## Crystals of space group R32: lattice parameter c and volume per atom

Each of the 7 crystals of space group R32 in the table was calculated with HSE06 using the unnamed plane-wave code, and the columns give their lattice parameter c and volume per atom.

| crystal | c (Å) | volume per atom (Å³) |
|---|---|---|
| CaZrAl2O6 | 12.5430 | 9.79 |
| SrZrAl2O6 | 12.7677 | 10.17 |
| ZrAl2PbO6 | 12.9094 | 10.41 |
| BaHfAl2O6 | 13.1062 | 10.75 |
| BaTiAl2O6 | 13.3904 | 10.75 |
| BaZrAl2O6 | 13.1223 | 10.77 |
| Au5Sn | 14.6818 | 18.40 |

Of the crystals listed, Au5Sn has the largest volume per atom, 18.40 Å³, and CaZrAl2O6 the smallest, 9.79 Å³. As a rule, though not always, a crystal with a larger lattice parameter c also has a larger volume per atom.

An exception is found in BaTiAl2O6 and BaZrAl2O6, where the crystal with the larger lattice parameter c, BaTiAl2O6 (13.3904 Å against 13.1223 Å), has the smaller volume per atom, 10.75 Å³ against 10.77 Å³. The mean volume per atom is 10.29 Å³ for the 4 crystals that contain zirconium and 13.30 Å³ for all other crystals in the table.